**The surface energy and minimum direct gap of films with (111) faces**

The table lists the surface energy and minimum direct gap of 9 films with (111) faces, all calculated with PBEsol in GPAW.

```
crystal,crystal structure,film,surface energy (J/m²),minimum direct gap (eV)
SrF2(111),fluorite,10.0 Å,0.38,6.542
SrCl2(111),fluorite,16.0 Å,0.20,5.504
SnF2(111),fluorite,6.7 Å,0.04,4.003
Li2Se(111),antifluorite,3.4 Å,0.36,3.136
Cs2TeCl6(111),Fm-3m,12.0 Å,0.06,2.777
Ca2OsH6(111),Fm-3m,8.3 Å,0.59,2.756
Cs2GeCl6(111),Fm-3m,5.9 Å,0.07,2.459
Cs2TiCl6(111),Fm-3m,11.8 Å,0.07,2.324
Cu2O(111),Pn-3m,9.7 Å,0.89,0.558
```

Of all entries, SrF2(111) shows the largest minimum direct gap and Cu2O(111) the smallest minimum direct gap. Knowing the surface energy of a crystal here says little about its minimum direct gap.